# Crystals that contain nitrogen and their bulk modulus and volume per atom

Below, the table shows the bulk modulus and volume per atom of 13 crystals that contain nitrogen, as we calculate them with SevenNet-0 in SevenNet 0.13.0.

```
crystal,structure,bulk modulus (GPa),volume per atom (Å³)
TaN,I4_1md,336,11.0
Hf4CN3,C2/m,255,11.9
Mn4N,Pm-3m,245,10.5
Zr4HfC2N3,I4/mmm,242,12.5
ZrTiMoN3,I4mm,238,10.7
Ti3CrN4,C2/m,236,9.4
Fe3PdN,Pm-3m,229,11.5
Ge2SnN4,R3m,183,11.5
Hf4CN,P2/c,162,16.4
Hf2AlN,R-3m,154,15.9
YInN2,I4/mmm,151,14.0
Y3InN4,R-3m,140,14.4
Hf2GeN4,Pm,126,14.9
```

Crystals with a larger volume per atom tend to have a lower bulk modulus. Compared with Ti3CrN4, Hf4CN3 goes against the trend. It has a larger volume per atom, 11.9 Å³ instead of 9.4 Å³, and still its bulk modulus of 255 GPa is higher than the 236 GPa of Ti3CrN4.